Results for crystals that contain germanium: effective electron mass and band gap

For 15 crystals that contain germanium, I calculated the effective electron mass and band gap with LDA, using PySCF 2.15.1. The values are collected below. The geometries used here come from an earlier relaxation with rev-vdW-DF2.

| crystal | structure | electron mass (mₑ) | band gap (eV) |
|---|---|---|---|
| Ge2Bi3SbTe8 | Pm | 0.12 | 0.409 |
| GeSnSe2 | P2_1/m | 0.20 | 0.438 |
| Ge3SnSe2S2 | Pm | 0.22 | 0.705 |
| Ge4Se3S | Pm | 0.22 | 0.686 |
| Ge7SnTe2Se5S | Pm | 0.22 | 0.457 |
| Ge7SnTeSe5S2 | Pm | 0.23 | 0.562 |
| Ge2SeS | P2_1/m | 0.24 | 0.840 |
| GeI2 | CdI2 type | 0.27 | 1.876 |
| Ge2SeS | Pmn2_1 | 0.27 | 0.719 |
| Ge3SnTeSe3 | Pm | 0.34 | 0.432 |
| Ge2Sn2TeS3 | Pm | 0.35 | 0.378 |
| Ge3Sn5O8 | Cm | 0.36 | 1.305 |
| Ge2SbAsS5 | P3m1 | 0.53 | 0.466 |
| GeSnCl4 | C2/m | 0.54 | 2.176 |
| Sc4GeTe7 | P-3m1 | 0.59 | 0.372 |

Of the crystals listed, GeSnCl4 has the largest band gap, at 2.176 eV, while Sc4GeTe7 has the smallest, at 0.372 eV. The effective electron mass does not follow the band gap in any recognisable pattern here. With band gaps of 0.378 eV and 0.372 eV, Ge2Sn2TeS3 and Sc4GeTe7 hardly differ in this respect, whereas their effective electron masses of 0.35 mₑ and 0.59 mₑ do.

Band gaps calculated with LDA are usually smaller than measured ones.